# Calculated mean nearest-neighbour distance and surface energy for films with (100) faces

This table contains calculated values of the mean nearest-neighbour distance and surface energy for 8 films with (100) faces. The calculations were made with PET-MAD-S 1.6 in UPET 0.3.1.

```
crystal,crystal structure,film,mean nearest-neighbour distance (Å),surface energy (J/m²)
InPb4Te5(100),I4/mmm,9.0 Å,3.0256,0.25
Sc2GeTe4(100),I-4m2,8.9 Å,2.8099,0.26
Al4Ag(100),C2/m,4.1 Å,2.7089,1.02
PdPtSi2(100),Pmn2_1,5.3 Å,2.3943,1.51
YSc5N6(100),C2/m,6.9 Å,2.2562,1.62
TiAl2(100),Cmmm,7.8 Å,2.7265,1.89
ZrTi4N5(100),C2/m,17.5 Å,2.0602,2.80
Ti5C2N3(100),C2/m,17.5 Å,2.0640,4.35
```

Among the crystals listed, the mean nearest-neighbour distance is largest for InPb4Te5(100) at 3.0256 Å and smallest for ZrTi4N5(100) at 2.0602 Å. Crystals with a larger mean nearest-neighbour distance tend to have a lower surface energy. TiAl2(100) does not follow this tendency. Compared with PdPtSi2(100), it has the larger mean nearest-neighbour distance (2.7265 Å against 2.3943 Å), but the higher surface energy (1.89 J/m² against 1.51 J/m²).